Results for crystals that contain strontium, band gap on the k-point mesh and net spin moment per atom

Below you'll find band gap on the k-point mesh and net spin moment per atom of 7 crystals that contain strontium, as calculated with PBE+U in VASP. Gaps under 0.1 eV are given as zero.

```
crystal       structure  gap on the k-point mesh (eV)  net moment per atom (μB)
Sr4Ni6TeO16        Fmm2                          1.81                      0.00
Ba2Sr2Ni3F14      P-62m                          5.12                      0.10
Sr2Eu2Zn3Si5      P-6m2                          0.00                      1.18
Sr2Ti4Cr2O13       C2/m                          2.31                      0.00
SrMn3Cr4O12        Im-3                          0.00                      1.15
SrMnTlO3           Cmce                          0.00                      0.67
Sr3LaCoO6          R-3c                          2.08                      0.00
```

In general, a larger band gap on the k-point mesh goes with a smaller net spin moment per atom in this table. Compare Ba2Sr2Ni3F14 with Sr4Ni6TeO16: Ba2Sr2Ni3F14 has the larger band gap on the k-point mesh, 5.12 eV against 1.81 eV, while its net spin moment per atom of 0.10 μB is larger than the 0.00 μB of Sr4Ni6TeO16.